Values for effective hole mass and effective electron mass of 8 crystals that contain chlorine come from rSCAN calculations run in VASP 6.6.1.

```
crystal             hole mass (mₑ)  electron mass (mₑ)
CsPbBrCl2 (P4/mmm)           0.197               0.230
NaTlCl3 (Fm-3m)              0.600               0.287
BaCl2 (fluorite)             1.237               0.958
PbCl2 (fluorite)             1.350               0.466
SrCl2 (fluorite)             1.077               0.390
CaCl2 (fluorite)             0.962               0.782
LiTlCl3 (Fm-3m)              0.598               0.285
CsTlCl3 (Fm-3m)              0.616               0.313
```

PbCl2 tops the table in effective hole mass with 1.350 mₑ, while CsPbBrCl2 sits at the bottom with 0.197 mₑ. Crystals with a larger effective electron mass mostly have a larger effective hole mass too. BaCl2 breaks the pattern relative to PbCl2, with a larger effective electron mass (0.958 mₑ vs 0.466 mₑ) but a smaller effective hole mass (1.237 mₑ vs 1.350 mₑ). Down the group, the effective hole mass goes up step by step (CaCl2 0.962 mₑ, SrCl2 1.077 mₑ, BaCl2 1.237 mₑ).